We computed elastic constant C33, elastic constant C13, longitudinal speed of sound and Drude plasma energy with PBEsol in VASP 6.6.1 for 12 crystals that contain hafnium, and the table gives the results.

| crystal | structure | C33 (GPa) | C13 (GPa) | longitudinal speed of sound (km/s) | Drude plasma energy (eV) |
|---|---|---|---|---|---|
| HfTi2C3 | I4/mmm | 551 | 112.4 | 7.933 | 2.9 |
| ZrHfCO | P3m1 | 397 | 116.5 | 6.224 | 3.3 |
| HfTi2C3 | P-3m1 | 481 | 145.8 | 7.923 | 3.6 |
| Hf2AlC | R-3m | 251 | 73.2 | 5.156 | 4.1 |
| HfMoSi | P3m1 | 249 | 138.0 | 4.740 | 4.3 |
| Hf2Pd | I4/mmm | 176 | 125.5 | 4.118 | 4.8 |
| Hf2NbC2N | P3m1 | 499 | 171.6 | 6.803 | 4.8 |
| HfMo2C3 | P-3m1 | 484 | 243.4 | 7.061 | 4.9 |
| HfTaC2 | R-3m | 552 | 175.5 | 6.568 | 6.3 |
| YHfN2 | R-3m | 427 | 131.5 | 6.791 | 6.4 |
| Zr2HfCN2 | P-3m1 | 446 | 159.9 | 7.294 | 6.7 |
| Zr2HfN3 | P-3m1 | 442 | 190.8 | 7.194 | 8.2 |

The elastic constant C13 and the Drude plasma energy tend to go up together: where the elastic constant C13 is higher, the Drude plasma energy is mostly higher as well. The tendency does not hold for Hf2NbC2N and YHfN2. The elastic constant C13 is 171.6 GPa for Hf2NbC2N and 131.5 GPa for YHfN2, while the Drude plasma energy is 4.8 eV and 6.4 eV respectively, so the Drude plasma energy of Hf2NbC2N is lower. Among the crystals that contain nitrogen, 4 in number, the mean Drude plasma energy is 6.5 eV. For the other crystals it is 4.3 eV.